# Elastic constant C12 and c-axis lattice thermal conductivity at 300 K for a set of crystals that contain phosphorus

Listed here are the elastic constant C12 and c-axis lattice thermal conductivity at 300 K of 14 crystals that contain phosphorus. All values were obtained from PET-MAD-S 1.6 calculations run in UPET 0.3.1.

| crystal | C12 (GPa) | c-axis lattice thermal conductivity at 300 K (W/(m K)) |
|---|---|---|
| AlInP2 (R3m) | 48 | 27.23 |
| InSiP (R3m) | 49 | 26.13 |
| GaIn2P3 (P3m1) | 45 | 34.14 |
| Al3Ga3AsP5 (P3m1) | 51 | 31.84 |
| In5Sb3P2 (R3m) | 33 | 8.58 |
| Al2GaP3 (P3m1) | 48 | 34.98 |
| In6SbAs3P2 (P3m1) | 41 | 8.94 |
| Al3B2As3P2 (R3m) | 46 | 19.75 |
| Al3GaInP5 (R3m) | 47 | 15.74 |
| GaIn2As2P (I-4m2) | 25 | 18.63 |
| GaIn5P6 (P3m1) | 50 | 32.87 |
| Ga5SbAsP3 (R3m) | 40 | 13.03 |
| In7Sb2As4P (R3m) | 36 | 8.63 |
| Al2BSbP2 (P3m1) | 47 | 37.38 |

Of all entries, Al3Ga3AsP5 has the highest elastic constant C12, at 51 GPa, while GaIn2As2P has the lowest elastic constant C12, at 25 GPa. Where a crystal has a higher c-axis lattice thermal conductivity at 300 K than another, its elastic constant C12 is in most cases higher as well. A counterexample is given by GaIn2P3 and InSiP. Although GaIn2P3 has the higher c-axis lattice thermal conductivity at 300 K (34.14 W/(m K) against 26.13 W/(m K)), a lower elastic constant C12 is obtained for it (45 GPa against 49 GPa). A mean elastic constant C12 of 48 GPa is obtained for the 6 crystals that contain aluminium, compared with 40 GPa for the others.